Here we have 9 crystals of two elements. For each one, the mean nearest-neighbour distance, longitudinal speed of sound and Debye temperature were calculated with PBEsol in the unnamed code.

<table>
<tr><th>crystal</th><th>mean nearest-neighbour distance (Å)</th><th>longitudinal speed of sound (km/s)</th><th>elastic Debye temperature (K)</th></tr>
<tr><td>AlW2 (Fmmm)</td><td>2.68</td><td>5.2</td><td>369</td></tr>
<tr><td>Nb3Te4 (P6_3/m)</td><td>2.79</td><td>4.1</td><td>273</td></tr>
<tr><td>CrN (I4/mmm)</td><td>2.03</td><td>8.4</td><td>763</td></tr>
<tr><td>Nb3Si (Pm-3n)</td><td>2.61</td><td>6.4</td><td>447</td></tr>
<tr><td>TaO (Pm-3m)</td><td>2.10</td><td>6.3</td><td>528</td></tr>
<tr><td>Ge7C (Pmn2_1)</td><td>2.23</td><td>5.2</td><td>370</td></tr>
<tr><td>Si2Sn (Cm)</td><td>2.43</td><td>5.7</td><td>376</td></tr>
<tr><td>Si3Ge (P-4m2)</td><td>2.37</td><td>7.3</td><td>520</td></tr>
<tr><td>Ti3W5 (Im-3m)</td><td>2.72</td><td>4.7</td><td>286</td></tr>
</table>

- CrN has the highest Debye temperature here, 763 K. Nb3Te4 has the lowest, 273 K.
- Put the Debye temperature next to the longitudinal speed of sound. Where the Debye temperature is higher, the longitudinal speed of sound is mostly higher as well.
- TaO and Nb3Si break the pattern. The Debye temperature of TaO is higher: 528 K against 447 K. But its longitudinal speed of sound is lower: 6.3 km/s against 6.4 km/s.